**Crystals of 5 elements: band gap, mean nearest-neighbour distance and formation energy**

With r2SCAN+D3(BJ) in the unnamed plane-wave code, the band gap, mean nearest-neighbour distance and formation energy were calculated for 15 crystals of 5 elements. The table collects the results. The mean atomic mass is not a result of the calculations. It follows directly from the chemical formula.

| crystal | structure | band gap (eV) | mean nearest-neighbour distance (Å) | mean atomic mass (u) | formation energy (eV/atom) |
|---|---|---|---|---|---|
| TeH2C6S2I2 | P-1 | 0.64 | 1.5171 | 39.97 | 0.234 |
| H2SeC6S2I2 | P-1 | 0.00 | 1.4956 | 36.23 | 0.213 |
| Au2C2SN2O | Pm | 1.90 | 1.4474 | 61.75 | 0.100 |
| CuH12C4N20Cl2 | P4nc | 1.40 | 1.2297 | 12.17 | -0.059 |
| BeCu2GeTe2Se2 | C2 | 0.18 | 2.3589 | 77.73 | -0.282 |
| PH2C8OF3 | P-1 | 1.55 | 1.3048 | 13.47 | -0.426 |
| TeH2C10O2F4 | P-1 | 2.85 | 1.3258 | 18.83 | -0.427 |
| Zn2Hg2TeSe2S | R3m | 0.15 | 2.4913 | 106.19 | -0.440 |
| H2SeC10O2F4 | P-1 | 3.16 | 1.3160 | 16.27 | -0.456 |
| AlGa2Tl3Se3S3 | Cm | 0.56 | 2.4984 | 92.72 | -0.504 |
| Cu2Bi2SeSO2 | P4mm | 0.76 | 2.3479 | 86.01 | -0.784 |
| Ca6Ag6SbAsP4 | P-6 | 0.00 | 2.7728 | 67.13 | -0.876 |
| ZrHfGa2P4F2 | Imm2 | 0.15 | 2.3219 | 57.11 | -1.136 |
| BaSrZn2S2O2 | Amm2 | 2.77 | 2.2508 | 56.48 | -2.100 |
| Na2Li2Ta3NbO12 | R3 | 3.83 | 1.9685 | 44.38 | -2.887 |

On the whole, mean nearest-neighbour distance follows mean atomic mass: where the mean atomic mass is higher, the mean nearest-neighbour distance tends to be larger. Not every pair follows this. Au2C2SN2O has a higher mean atomic mass than Na2Li2Ta3NbO12, 61.75 u against 44.38 u, yet its mean nearest-neighbour distance is smaller: 1.4474 Å against 1.9685 Å. Of all entries, Ca6Ag6SbAsP4 has the largest mean nearest-neighbour distance (2.7728 Å) and CuH12C4N20Cl2 the smallest (1.2297 Å).